### Crystals of space group P6_3/mmc and their calculated minimum optical phonon frequency, mean nearest-neighbour distance and maximum zone-centre phonon frequency without LO shift

Listed here are 11 crystals of space group P6_3/mmc with their minimum optical phonon frequency, mean nearest-neighbour distance and maximum zone-centre phonon frequency without LO shift, calculated at the r2SCAN level using the unnamed plane-wave code.

```
crystal,min. optical phonon at Γ (cm⁻¹),mean nearest-neighbour distance (Å),"max. phonon at Γ, no LO shift (cm⁻¹)"
ScAgO2,39.6,2.085,673.56
Zn2AlInO5,31.3,1.947,744.31
CsYO2,-76.0,2.413,518.82
HfRe2,73.5,2.732,249.81
YN,161.6,2.320,438.52
KTaO2,54.3,2.267,653.24
RbNiCl3,42.7,2.622,288.44
AlAgS2,17.3,2.372,493.96
Ti2AlC,100.0,2.298,650.28
C,541.2,1.537,1327.92
TaInS2,16.4,2.563,395.24
```

The table shows a general trend of smaller mean nearest-neighbour distances in crystals with higher maximum zone-centre phonon frequencies without LO shift. CsYO2 does not fit this tendency: its maximum zone-centre phonon frequency without LO shift is higher than that of YN (518.82 cm⁻¹ against 438.52 cm⁻¹), yet its mean nearest-neighbour distance is larger (2.413 Å against 2.320 Å). Of the crystals in the table, HfRe2 has the largest mean nearest-neighbour distance (2.732 Å) and C the smallest (1.537 Å). The phonon frequencies are tabulated below. By the usual convention, a negative value marks an imaginary frequency, which indicates that the structure is not stable in this arrangement.